### Calculated longitudinal speed of sound, elastic constant C44 and lattice parameter a of crystals of space group P4mm that contain nitrogen

Below are 10 crystals of space group P4mm that contain nitrogen. Their longitudinal speed of sound, elastic constant C44 and lattice parameter a come from PBEsol calculations run in the unnamed plane-wave code.

| crystal | longitudinal speed of sound (km/s) | C44 (GPa) | a (Å) |
|---|---|---|---|
| HfTiCN | 7.406 | 177 | 3.1270 |
| Ti3VCN3 | 10.040 | 175 | 2.9672 |
| TaWMo2N2 | 6.433 | 143 | 3.0440 |
| ZrHfTi2N4 | 7.778 | 137 | 3.1135 |
| ZrTi2NbN4 | 8.743 | 130 | 3.0806 |
| ZrHf2TiN4 | 6.952 | 130 | 3.1553 |
| ZrTi2TaN4 | 7.801 | 126 | 3.0789 |
| Ti2TaWN2 | 5.876 | 100 | 3.0450 |
| HfTaNb2N4 | 6.612 | 91 | 3.0970 |
| HfTi2MoN4 | 7.453 | 86 | 3.0532 |

No crystal here has a lattice parameter a above that of ZrHf2TiN4, which is 3.1553 Å, and none has one below that of Ti3VCN3, which is 2.9672 Å. There is no clear connection here between the lattice parameter a and the longitudinal speed of sound. Averaged over the 5 crystals that contain hafnium, the lattice parameter a is 3.1092 Å. Over the rest it is 3.0431 Å.